# Formation energy and lattice parameter a for crystals of space group Pmmn that contain phosphorus

For 9 crystals of space group Pmmn that contain phosphorus I ran PBE calculations in VASP 6.6.1. The table gives the resulting formation energy and lattice parameter a. The mean atomic mass is not computed. I derived it from the formula.

| crystal | mean atomic mass (u) | formation energy (eV/atom) | a (Å) |
|---|---|---|---|
| TaAsP | 96 | -0.35 | 3.33 |
| Co6W2P3 | 74 | -0.39 | 3.46 |
| Mn2Ni4Mo2P3 | 57 | -0.45 | 3.60 |
| DyMn8As2P3 | 60 | -0.50 | 3.53 |
| TaNbP2 | 84 | -0.59 | 3.46 |
| TmNi8P5 | 57 | -0.63 | 3.57 |
| NdNi8SiP4 | 55 | -0.67 | 3.63 |
| PrCo8P5 | 55 | -0.72 | 3.55 |
| SrCo2AsP | 62 | -0.73 | 3.87 |

Where the formation energy is higher, the lattice parameter a is mostly smaller. One exception: Mn2Ni4Mo2P3 has a higher formation energy than TaNbP2, -0.45 eV/atom against -0.59 eV/atom, but its lattice parameter a is larger, 3.60 Å against 3.46 Å.